**Maximum atomic spin moment, mean nearest-neighbour distance and layer spacing of sheets that contain sulfur**

Calculated maximum atomic spin moment, mean nearest-neighbour distance and layer spacing for 10 sheets that contain sulfur (PBE+D3(BJ), GPAW).

```
crystal,form,max. spin moment of an atom (μB),mean nearest-neighbour distance (Å),layer spacing (Å)
Hf2VSe2S4,2 layers,1.1,2.48,5.84
ZrVSe2S2,2 layers,1.1,2.46,5.81
Hf2VS6,2 layers,1.0,2.45,5.70
VSn2S6,2 layers,1.0,2.45,5.63
VAlSe2S2,2 layers,0.4,2.38,5.83
TiVS4,2 layers,0.5,2.36,5.59
VS2,"turned 180°, S over a hollow",0.8,2.35,5.69
Ga2NiS4,2 layers,1.3,2.29,11.99
Cr2SeS2,"parallel, S over Cr",2.2,2.25,9.66
V2AsPS6,2 layers,1.7,2.23,6.10
```

Range of maximum atomic spin moment: from 0.4 μB for VAlSe2S2 up to 2.2 μB for Cr2SeS2. On the whole, crystals with a larger layer spacing also have a larger maximum atomic spin moment, though not without exception. Compare VAlSe2S2 with VSn2S6: VAlSe2S2 has the larger layer spacing (5.83 Å against 5.63 Å) but the smaller maximum atomic spin moment (0.4 μB against 1.0 μB).